The bulk modulus, volume per atom and maximum atomic spin moment of crystals that contain cobalt

The table below holds 9 crystals that contain cobalt. Its columns give the bulk modulus, volume per atom and maximum atomic spin moment. The values come from calculations with PBE in the unnamed code. The column for mean atomic mass comes from the chemical formula alone.

```
crystal,bulk modulus (GPa),mean atomic mass (u),volume per atom (Å³),max. spin moment of an atom (μB)
FeCo2Si (Heusler),204.3,50,11.118,2.77
NbCo (CsCl type),193.3,76,14.662,1.47
ZnFe2Co (P4/mmm),166.9,59,11.988,2.59
MnCoNi6 (P4/mmm),187.6,58,11.175,3.28
CoO (R-3m),189.3,37,9.230,2.34
AlFe3Co4 (Im-3m),184.9,54,11.576,2.80
AlFeCo2 (P4/mmm),185.9,50,11.580,2.75
Cs2CoNiCl6 (P-3m1),14.7,60,28.235,2.50
Al2CoRh (P4/mmm),185.3,54,12.604,0.33
```

A higher mean atomic mass usually means a larger volume per atom in this table. The link is a tendency, not an exact one. An exception appears with MnCoNi6 and AlFeCo2. Of the two, MnCoNi6 has the higher mean atomic mass: 58 u versus 50 u. Its volume per atom, however, is smaller: 11.175 Å³ versus 11.580 Å³.

With PBE, calculated volumes usually exceed measured ones a little. The densities are then a little too low.